Here are the band gap and effective hole mass of 11 crystals of space group R3m, as obtained from PBE calculations with FLEUR MaX-R8.1. The crystal structures were relaxed with PBEsol beforehand, and these calculations use those geometries. The mean atomic mass follows from the formula alone and was not computed.

| crystal | band gap (eV) | hole mass (mₑ) | mean atomic mass (u) |
|---|---|---|---|
| CdPbTe2 | 0.91 | 0.5 | 143.7 |
| CdPb3Se3S | 0.43 | 0.2 | 125.4 |
| Ba4GeTe4Se | 0.82 | 0.5 | 121.1 |
| ScTlSeS | 0.62 | 0.3 | 90.1 |
| Zn4PbS5 | 0.72 | 0.6 | 62.9 |
| MgZnSe2 | 1.69 | 0.3 | 61.9 |
| Ga2AsP | 1.03 | 0.1 | 61.3 |
| K2TeBr3Cl3 | 2.12 | 1.6 | 61.3 |
| MgCdS2 | 1.97 | 0.5 | 50.2 |
| SiSnC2 | 0.98 | 0.4 | 42.7 |
| Al2AsP | 1.38 | 0.3 | 40.0 |

There is a tendency for the band gap to be smaller where the mean atomic mass is higher. Compare CdPbTe2 with ScTlSeS: at 143.7 u against 90.1 u, the mean atomic mass of CdPbTe2 is higher, while its band gap of 0.91 eV is larger than the 0.62 eV of ScTlSeS. Of all entries, K2TeBr3Cl3 has the largest band gap (2.12 eV), while the band gap of CdPb3Se3S is smallest (0.43 eV). A close match in mean atomic mass does not mean a close band gap. Zn4PbS5 and MgZnSe2 have 62.9 u and 61.9 u, but 0.72 eV and 1.69 eV. Band gaps from PBE usually fall short of the measured ones.